Table of lattice parameter a and density for crystals of space group Pm-3n

This table contains calculated values of lattice parameter a and density for 8 crystals of space group Pm-3n. The calculations used PW91 and were carried out in VASP. Mean atomic mass is listed for reference. It is determined by the formula and not by the calculations.

<table>
<tr><th>crystal</th><th>a (Å)</th><th>density (g/cm³)</th><th>mean atomic mass (u)</th></tr>
<tr><td>V3Sb</td><td>4.9364</td><td>7.6</td><td>69</td></tr>
<tr><td>V3Si</td><td>4.7047</td><td>5.8</td><td>45</td></tr>
<tr><td>Nb3Ga</td><td>5.1806</td><td>8.3</td><td>87</td></tr>
<tr><td>V3Co</td><td>4.6481</td><td>7.0</td><td>53</td></tr>
<tr><td>Nb3In</td><td>5.3256</td><td>8.7</td><td>98</td></tr>
<tr><td>Nb3Ir</td><td>5.1876</td><td>11.2</td><td>118</td></tr>
<tr><td>V3Au</td><td>4.8744</td><td>10.0</td><td>87</td></tr>
<tr><td>Nb3Al</td><td>5.1950</td><td>7.2</td><td>76</td></tr>
</table>

Of all entries, Nb3In has the largest lattice parameter a, 5.3256 Å, and V3Co the smallest, 4.6481 Å. Crystals with a higher mean atomic mass mostly have a larger lattice parameter a as well. Nb3Ga and Nb3Al deviate from this tendency. Nb3Ga has the higher mean atomic mass of the two (87 u against 76 u), yet its lattice parameter a is smaller than that of Nb3Al (5.1806 Å against 5.1950 Å). Averaged over the 4 crystals that contain niobium, the lattice parameter a is 5.2222 Å. Averaged over the rest, it is 4.7909 Å.

As usual for PW91, volumes are expected to be slightly larger, and densities slightly lower, than measured values.